For 18 films with (001) faces that contain oxygen, the band gap and surface energy given below were calculated with PBEsol using VASP.

| crystal | crystal structure | film | band gap (eV) | surface energy (J/m²) |
|---|---|---|---|---|
| IrO2(001) | rutile | 7.9 Å | 0.000 | 2.83 |
| VO2(001) | Pnma | 4.2 Å | 0.000 | 1.06 |
| SbO2(001) | C2/c | 3.9 Å | 0.000 | 0.97 |
| SrRuO3(001) | Pnma | 8.3 Å | 0.000 | 1.26 |
| Sr2VO4(001) | I4/mmm | 6.3 Å | 0.000 | 0.68 |
| ZnSnO3(001) | C2/m | 17.7 Å | 1.314 | 0.69 |
| In2O3(001) | C2/c | 10.6 Å | 1.358 | 0.88 |
| NbNO(001) | P2_1/c | 7.6 Å | 1.633 | 1.61 |
| NaIO4(001) | I4_1/a | 5.9 Å | 2.315 | 0.19 |
| CsSbO2(001) | C2/c | 9.4 Å | 2.363 | 0.29 |
| HfTiO4(001) | P2_1 | 10.1 Å | 2.638 | 2.54 |
| TiGe2O6(001) | C2/c | 5.2 Å | 2.845 | 1.15 |
| GdScO3(001) | Pnma | 10.9 Å | 2.863 | 1.39 |
| ScNbO4(001) | P2/c | 10.1 Å | 3.055 | 1.30 |
| ScTaO4(001) | P2/c | 10.2 Å | 3.292 | 1.44 |
| RbTcO4(001) | I4_1/a | 13.1 Å | 3.563 | 0.13 |
| MgO(001) | rock salt | 16.8 Å | 3.741 | 1.03 |
| ZrSiO4(001) | I4_1/a | 10.5 Å | 4.138 | 1.09 |

Here band gap gives no clear indication of surface energy. RbTcO4(001) has the lowest surface energy (0.13 J/m²), and IrO2(001) the highest (2.83 J/m²).